Elastic constant C11, elastic constant C33, density and elastic constant C44 across a set of crystals that contain scandium

The 9 crystals that contain scandium in the following table are characterised by their elastic constant C11, elastic constant C33, density and elastic constant C44, each value being the result of a calculation with PET-MAD-S 1.6 in UPET 0.3.1.

```
crystal	structure	C11 (GPa)	C33 (GPa)	density (g/cm³)	C44 (GPa)
ScAgS2	I-42d	61.82	64	3.7	9.8
ScGaSb2	R-3m	88.84	99	6.0	34.8
ScAlIn4As4N2	P3m1	102.53	142	5.3	19.6
ScVSbP	P6_3mc	170.15	176	5.6	98.1
Sc2AgGeN4	P-6m2	181.35	292	5.2	69.6
Sc2GaN3	P3m1	235.89	111	4.2	74.1
Y3Sc2InN6	P3m1	325.74	345	5.8	104.6
ScGaO3	R3	348.79	251	4.9	58.5
ScTaC2	P6_3/mmc	364.01	357	8.8	104.6
```

A tendency can be seen between the two properties, in that a higher elastic constant C11 usually comes with a higher elastic constant C33. A departure from this tendency is seen for Sc2GaN3 and ScVSbP. Of the two, Sc2GaN3 has the higher elastic constant C11, 235.89 GPa compared with 170.15 GPa, whereas its elastic constant C33, 111 GPa, is lower than the 176 GPa of ScVSbP. Among these crystals the elastic constant C11 is highest for ScTaC2, at 364.01 GPa, and lowest for ScAgS2, at 61.82 GPa.